### Tabulated mean nearest-neighbour distance, energy above the bulk and layer spacing of sheets that contain sulfur

This memo reports the mean nearest-neighbour distance, energy above the bulk and layer spacing of 17 sheets that contain sulfur. All values were calculated with MACE-MPA-0+D3(BJ) using MACE 0.3.16.

```
crystal         form  mean nearest-neighbour distance (Å)  energy above the bulk (J/m²)  layer spacing (Å)
SiS2        2 layers                                2.138                          0.28               6.32
In6Se5S     2 layers                                2.632                          0.28               8.55
AlBiS3      3 layers                                2.427                          0.30               9.19
InS         3 layers                                2.534                          0.33               8.32
HfS2        3 layers                                2.537                          0.37               5.73
Sn3Se5S     4 layers                                2.672                          0.39               6.04
ZrSn2Se3S3  2 layers                                2.606                          0.40               5.95
ZrHfS4      4 layers                                2.539                          0.41               5.76
Bi2Sb2Te5S  2 layers                                2.937                          0.42              10.03
ZrHf2Se4S2  2 layers                                2.595                          0.45               5.95
ZrSeS       3 layers                                2.605                          0.45               5.94
HfSeS       2 layers                                2.570                          0.45               5.89
TiSn2Se2S4  2 layers                                2.529                          0.45               5.58
Hf2Se3S     3 layers                                2.597                          0.47               5.96
WMoS4       3 layers                                2.403                          0.52               6.20
Mo3SeS5     2 layers                                2.424                          0.59               6.19
SrBiS2F     2 layers                                2.561                          0.80              13.90
```

Within this set of crystals, the energy above the bulk shows no evident dependence on the mean nearest-neighbour distance. The mean nearest-neighbour distance ranges from 2.138 Å for SiS2 to 2.937 Å for Bi2Sb2Te5S.